## Table of band gap, ionisation energy and layer spacing for sheets that contain selenium

The table below lists the band gap, ionisation energy and layer spacing of 8 sheets that contain selenium. All values were calculated with r2SCAN+rVV10 in VASP.

| crystal | form | band gap (eV) | ionisation energy (eV) | layer spacing (Å) |
|---|---|---|---|---|
| SnSe2 | 4 layers | 0.98 | 6.301 | 6.24 |
| Bi2Se2S | 2 layers | 0.86 | 5.933 | 9.72 |
| InSe | 3 layers | 1.27 | 5.803 | 8.49 |
| BiSbTeSe2 | 2 layers | 0.91 | 5.620 | 9.94 |
| GeSe | 3 layers | 1.30 | 4.949 | 5.49 |
| SnSe | 2 layers | 1.15 | 4.639 | 5.77 |
| Sn2TeSe | 2 layers | 1.03 | 4.529 | 5.99 |
| Ge2TeSe | 2 layers | 0.97 | 4.431 | 6.06 |

Among these crystals, GeSe reaches the largest band gap. The crystal with the smallest band gap is Bi2Se2S. On the whole, the crystals with the larger layer spacing are those with the smaller band gap.

Compare InSe with Sn2TeSe. The layer spacing is 8.49 Å for InSe and 5.99 Å for Sn2TeSe. The band gap, however, is 1.27 eV for InSe and 1.03 eV for Sn2TeSe, so it is larger for InSe. Averaged over the 3 crystals that contain tellurium, the band gap is 0.97 eV. For the remaining crystals the mean is 1.11 eV.